The table lists 14 crystals that contain bromine with their band gap and formation energy. We calculate all values with r2SCAN in VASP 6.6.1.

```
crystal              band gap (eV)  formation energy (eV/atom)
Tl6Br5Cl (C2/m)                2.3                       -1.08
Sn2Pb2P2BrCl (P2/m)            0.0                       -0.43
In4Br7 (R-3m)                  2.6                       -1.01
Cs2TiI5Br (I4mm)               1.1                       -1.55
Cu2AgBr3 (Cmcm)                1.1                       -0.39
CsFeBr4 (P4/mmm)               0.8                       -1.21
CsLuBr2Cl2 (R3m)               4.8                       -2.21
Zn2BiBr (R-3m)                 0.0                       -0.12
Pt2BrN (P-4m2)                 0.0                        0.40
NaBr (CsCl type)               3.8                       -1.74
Na3LiBr4 (P-43m)               5.0                       -1.81
K2WBrCl5 (I4mm)                0.0                       -1.48
AgBr (CsCl type)               0.7                       -0.36
Cu2SbBr (R-3m)                 0.0                       -0.06
```

Crystals with a larger band gap mostly have a lower formation energy. An exception is Cu2AgBr3 against K2WBrCl5. Its band gap is larger (1.1 eV against 0.0 eV), yet its formation energy is higher (-0.39 eV/atom against -1.48 eV/atom).